Calculations with r2SCAN in VASP 6.6.1 give the maximum atomic spin moment and gap between filled and empty levels for each of the 9 point defects in crystals that contain germanium in the table. The crystal structures were relaxed beforehand with PBE.

```
crystal        crystal structure                                      defect  max. spin moment of an atom (μB)  gap between filled and empty levels (eV)
Li2GeTeO6                     R3                Te vacancy, cell of 39 atoms                              0.69                                     1.057
Si5GeN8                      I-4  Si vacancy (site 1 of 2), cell of 27 atoms                              0.54                                     0.532
GeSe2                       Fdd2                                    16.7% Sb                              0.22                                     0.457
Zr3GeO8                    I-42m                  Ta-doped, cell of 24 atoms                              0.63                                     0.224
Si2GeO6                       C2                                    12.5% Al                              0.19                                     0.037
Ge3N4                      I-43d                 N vacancy, cell of 27 atoms                              0.13                                     0.000
HfSiGe2Sn4O16               Fmmm  Sn vacancy (site 2 of 2), cell of 23 atoms                              0.45                                     0.000
Si3Ge2C                     P3m1  Ge vacancy (site 1 of 4), cell of 35 atoms                              0.00                                     0.000
Mg4SiGeO8                   P3m1  Mg vacancy (site 2 of 2), cell of 27 atoms                              0.32                                     0.000
```

Crystals with a larger gap between filled and empty levels tend to have a larger maximum atomic spin moment as well, though not without exception. An exception can be seen in Si2GeO6 with 12.5% Al and the Sn vacancy in HfSiGe2Sn4O16. With a gap between filled and empty levels of 0.037 eV against 0.000 eV, Si2GeO6 with 12.5% Al has the larger gap between filled and empty levels, and still its maximum atomic spin moment is smaller: 0.19 μB against 0.45 μB for the Sn vacancy in HfSiGe2Sn4O16. The largest maximum atomic spin moment belongs to the Te vacancy in Li2GeTeO6, at 0.69 μB. The smallest maximum atomic spin moment belongs to the Ge vacancy in Si3Ge2C, at 0.00 μB.